**Table of volume per atom, effective electron mass and electronic permittivity for crystals of space group P-43m**

The table lists the volume per atom, effective electron mass and electronic permittivity of 11 crystals of space group P-43m, as calculated with PBEsol in VASP. Unlike the other columns, the mean atomic mass follows from the formula alone.

```
crystal    volume per atom (Å³)  electron mass (mₑ)  mean atomic mass (u)  electronic relative permittivity
Na7LiO4                   13.40                0.34                    19                             3.191
K3Li5S4                   22.58                0.37                    23                             3.728
K5Na3O4                   18.89                0.37                    27                             3.275
K3Na5S4                   26.89                0.31                    30                             3.458
VCu3S4                    18.83                1.67                    46                             7.477
NbCu3S4                   19.96                1.20                    51                             6.713
Zn3CdS4                   20.56                0.16                    55                             6.173
Na2Cd3S4                  24.63                0.17                    57                             5.364
TaCu3S4                   20.09                1.25                    62                             6.395
ZrHf3O8                   10.74                0.96                    63                             5.319
Li2Zn3Te4                 25.98                0.11                    80                             7.899
```

Crystals with a higher mean atomic mass mostly have a higher electronic permittivity as well. One exception is given by ZrHf3O8 and VCu3S4, with values of mean atomic mass of 63 u and 46 u and values of electronic permittivity of 5.319 and 7.477. Here the crystal with the higher mean atomic mass, ZrHf3O8, has the lower electronic permittivity. The electronic permittivity decreases steadily down the group in the series VCu3S4 7.477, NbCu3S4 6.713, TaCu3S4 6.395, in which only one element is varied. At the top of the range in electronic permittivity stands Li2Zn3Te4 with 7.899. At the bottom stands Na7LiO4 with 3.191. Averaged over the 3 crystals that contain potassium, the electronic permittivity is 3.487. The remaining crystals average 6.066.